The gap between filled and empty levels and maximum atomic spin moment of 6 point defects in crystals that contain oxygen follow, all computed in the unnamed plane-wave code with PBE0+D3(BJ). All structures were relaxed with PBEsol before these calculations.

```
crystal    crystal structure                                                             defect  gap between filled and empty levels (eV)  max. spin moment of an atom (μB)
GaInO3                   R3c                                                           12.5% Zn                                       0.0                              0.12
SnSiO4                  Cmmm                                         Bi-doped, cell of 48 atoms                                       1.4                              0.15
TiO2                    Imma  Er-doped, +3% biaxial strain in the (100) plane, cell of 30 atoms                                       1.6                              3.36
BaZrO3              P6_3/mmc                                          N-doped, cell of 30 atoms                                       2.0                              0.67
CaTiO3      cubic perovskite                                Ti-on-Ca antisite, cell of 40 atoms                                       2.1                              1.68
MgZnGe2O6                 R3                                         Ag-doped, cell of 40 atoms                                       0.0                              0.45
```

Sorting by gap between filled and empty levels roughly sorts by maximum atomic spin moment too: the larger the gap between filled and empty levels, the larger the maximum atomic spin moment, on the whole. Not every pair follows the rule. The gap between filled and empty levels of Bi-doped SnSiO4 is larger than that of Ag-doped MgZnGe2O6, 1.4 eV against 0.0 eV, yet its maximum atomic spin moment, 0.15 μB, is smaller than that of Ag-doped MgZnGe2O6, 0.45 μB.